Below are calculated change in volume per atom and distance to the site's neighbours for 9 point defects in crystals that contain lead. The calculations used r2SCAN and ran in the unnamed plane-wave code.

| crystal | crystal structure | defect | change in volume (%) | mean distance to neighbours (Å) |
|---|---|---|---|---|
| PbTiO3 | P4mm | Cu-doped, cell of 40 atoms | -0.43 | 1.9546 |
| CaHf2PbO6 | Imm2 | Ag-doped, cell of 40 atoms | -0.31 | 2.5775 |
| PbS | rock salt | Ga-doped, cell of 32 atoms | -1.85 | 2.8166 |
| Pb7Te2S5 | C2/m | Cu-doped, cell of 28 atoms | -1.43 | 2.8168 |
| CdPb3Te4 | R-3m | Cu-doped, cell of 32 atoms | -1.80 | 2.9489 |
| Pb3SeS2 | P-1 | As-doped, cell of 36 atoms | -0.38 | 2.9726 |
| Pb8Te3Se5 | P2/m | Li-doped, cell of 32 atoms | -2.26 | 3.0541 |
| Sn3Pb3Se5S | P3m1 | In-doped, cell of 48 atoms | -0.87 | 3.0653 |
| Pb5Se3S2 | C2/m | 16.7% Cl | 0.53 | 3.1632 |

Does the distance to the site's neighbours follow the change in volume per atom here? Not in any clear way. The 4 crystals that contain selenium have a mean distance to the site's neighbours of 3.0638 Å. The others average 2.6229 Å.